### Calculation record: elastic constant C11 and Young's modulus of crystals of space group Fd-3m

The table lists the calculated elastic constant C11 and Young's modulus of 9 crystals of space group Fd-3m. All values were obtained with PBEsol in the unnamed code.

```
crystal   C11 (GPa)  Young's modulus (GPa)
CsIn          31.41                  26.25
Ga3Te4        53.22                  29.78
LiGa          69.08                  78.05
Si2C         187.52                 140.74
Ti2C         214.67                 211.85
La2Zr2O7     279.01                 224.49
Lu2Zr2O7     321.53                 235.62
Lu2Hf2O7     331.57                 248.69
Lu2Ti2O7     365.08                 270.95
```

Of all entries, Lu2Ti2O7 has the highest Young's modulus (270.95 GPa) and CsIn the lowest Young's modulus (26.25 GPa). Ranking the crystals by elastic constant C11 gives the same sequence as ranking them by Young's modulus, with no exception. Along Lu2Ti2O7 270.95 GPa, Lu2Zr2O7 235.62 GPa, Lu2Hf2O7 248.69 GPa, where only one element changes down its group, the Young's modulus shows no steady trend.